Below are the calculated electron affinity, ionisation energy, minimum direct gap and surface energy of 8 films that contain oxygen. All values were obtained with optB88-vdW in SIESTA 5.4.2.

```
crystal       crystal structure    film  electron affinity (eV)  ionisation energy (eV)  minimum direct gap (eV)  surface energy (J/m²)
CdSnO3(100)                C2/m  11.6 Å                    6.29                   7.021                    0.743                   0.84
CuAgO(100)               P4_322   4.4 Å                    5.15                   5.401                    0.253                   0.90
Cd2SnO4(010)               Pbam   5.1 Å                    5.12                   5.932                    0.816                   1.18
ZnO(10-10)             wurtzite   5.7 Å                    4.38                   5.951                    1.575                   1.25
ZrO2(001)              I4_1/amd   8.0 Å                    2.81                   5.926                    3.240                   1.35
SiO2(100)              P4_2/mnm   4.2 Å                    4.68                   9.066                    4.420                   1.57
Rh2O3(0001)                R-3c   9.2 Å                    4.75                   5.193                    0.444                   1.62
HfO2(010)              P2_12_12   7.7 Å                    1.63                   3.857                    2.296                   2.94
```

In most cases, a larger electron affinity goes with a lower surface energy. The tendency does not hold for Rh2O3(0001) and ZnO(10-10). The electron affinity of Rh2O3(0001) is larger, 4.75 eV against 4.38 eV, but its surface energy, 1.62 J/m², is higher than that of ZnO(10-10), 1.25 J/m². The surface energy ranges from 0.84 J/m² for CdSnO3(100) to 2.94 J/m² for HfO2(010).